Here we have 6 crystals that contain selenium. Their band gaps were computed with PBE, using FLEUR. The structures used here had already been relaxed with LDA. The mean atomic mass in the table is not a calculated result: it follows directly from the chemical formula.

```
crystal	structure	mean atomic mass (u)	band gap (eV)
Zn4SeS3	P3m1	54.58	1.9
GeBiSbSe4	I-4m2	102.75	0.0
Cd3HgTe2Se2	Pmm2	118.87	0.2
In2Pt8Se	P4/mmm	169.93	0.0
Zn2TeSe	R-3m	84.33	0.0
NaNbSeS	P-6m2	56.73	0.6
```

There is a clear tendency in the table for a larger band gap to come with a lower mean atomic mass. Look at Cd3HgTe2Se2 and Zn2TeSe to see that the rule is not strict: Cd3HgTe2Se2 has a larger band gap (0.2 eV against 0.0 eV), but a higher mean atomic mass (118.87 u against 84.33 u). Not every crystal in this list is known to be makeable, and some exist only on paper. Calculations of this kind cannot settle that.